The 13 crystals of four elements in the table come with their mean nearest-neighbour distance and elastic constant C13. These are PBE+D3(BJ) results from SIESTA 5.4.2.

| crystal | mean nearest-neighbour distance (Å) | C13 (GPa) |
|---|---|---|
| KSr2AsCl2 (P-6m2) | 3.11 | 12.3 |
| KSr2AsBr2 (P-6m2) | 3.18 | 12.3 |
| LuTlPI (R3m) | 2.87 | 12.6 |
| RbLuAsI (R3m) | 3.03 | 17.5 |
| MgZnCd2Te4 (I-4) | 2.72 | 33.2 |
| MgZn3Te2S2 (P3m1) | 2.49 | 35.1 |
| MgZnHg2Te4 (I-4) | 2.73 | 35.5 |
| ZnHgTeSe (P3m1) | 2.57 | 38.6 |
| InBAsP (R3m) | 2.16 | 43.5 |
| ZnCdHgS3 (P3m1) | 2.45 | 46.4 |
| Ga4SbAsP2 (P-42m) | 2.45 | 47.2 |
| Sr2InSbO6 (P4/mmm) | 2.18 | 56.8 |
| Ba2InSbO6 (P4/mmm) | 2.22 | 58.4 |

Among the entries, 3 contain antimony. Their elastic constant C13 averages 54.1 GPa, while the other crystals average 28.7 GPa. In this table, the elastic constant C13 tends to drop as the mean nearest-neighbour distance rises. An example against the trend: Ga4SbAsP2 has a mean nearest-neighbour distance of 2.45 Å, InBAsP one of 2.16 Å. The elastic constant C13 of Ga4SbAsP2 is 47.2 GPa, which is higher than 43.5 GPa for InBAsP.